For 16 crystals that contain sulfur, this entry gives longitudinal speed of sound and bulk modulus as obtained from Stillinger-Weber calculations in LAMMPS 22 Jul 2025. Mean atomic masses in the table come directly from the formulas, not from the calculations. Not all of these crystals need exist outside of calculations, since calculations of this kind do not show whether they can be made.

<table>
<tr><th>crystal</th><th>structure</th><th>longitudinal speed of sound (km/s)</th><th>bulk modulus (GPa)</th><th>mean atomic mass (u)</th></tr>
<tr><td>Zn7Se2S5</td><td>I-4m2</td><td>5.19</td><td>82</td><td>55</td></tr>
<tr><td>Zn4CdHgS6</td><td>Pm</td><td>5.02</td><td>82</td><td>64</td></tr>
<tr><td>ZnCd2S3</td><td>Imm2</td><td>4.88</td><td>65</td><td>64</td></tr>
<tr><td>Zn2Cd3SeS4</td><td>R3m</td><td>5.02</td><td>72</td><td>68</td></tr>
<tr><td>Zn5CdHg2S8</td><td>Pm</td><td>4.90</td><td>85</td><td>69</td></tr>
<tr><td>CdS</td><td>wurtzite</td><td>4.92</td><td>61</td><td>72</td></tr>
<tr><td>Zn4Cd6TeSe3S6</td><td>P1</td><td>4.72</td><td>67</td><td>75</td></tr>
<tr><td>ZnCd2HgS4</td><td>Pm</td><td>4.48</td><td>66</td><td>77</td></tr>
<tr><td>Zn2Cd2TeSeS2</td><td>Fmm2</td><td>4.60</td><td>66</td><td>78</td></tr>
<tr><td>Cd3SeS2</td><td>Imm2</td><td>4.59</td><td>58</td><td>80</td></tr>
<tr><td>Cd12TeSe2S9</td><td>P31m</td><td>4.58</td><td>58</td><td>80</td></tr>
<tr><td>Zn2Cd2TeSe2S</td><td>P2</td><td>4.38</td><td>62</td><td>84</td></tr>
<tr><td>ZnHg2S3</td><td>P3m1</td><td>4.20</td><td>82</td><td>94</td></tr>
<tr><td>Zn3Hg2Se4S</td><td>R3m</td><td>3.90</td><td>64</td><td>95</td></tr>
<tr><td>Cd6Te3Se2S</td><td>P31m</td><td>3.77</td><td>48</td><td>104</td></tr>
<tr><td>Cd3HgTe2S2</td><td>Cm</td><td>3.68</td><td>51</td><td>107</td></tr>
</table>

The mean atomic mass and the longitudinal speed of sound mostly move in opposite directions in this table. Compared with ZnCd2S3, CdS has a higher mean atomic mass, 72 u against 64 u. Even so, its longitudinal speed of sound of 4.92 km/s is higher than that of ZnCd2S3, 4.88 km/s.

In the comparison of Cd3SeS2 with ZnCd2HgS4, too, the tendency does not hold. With 80 u, Cd3SeS2 has the higher mean atomic mass of the two (ZnCd2HgS4: 77 u), yet its longitudinal speed of sound of 4.59 km/s is higher than the 4.48 km/s found for ZnCd2HgS4. The longitudinal speed of sound ranges from 3.68 km/s for Cd3HgTe2S2 to 5.19 km/s for Zn7Se2S5.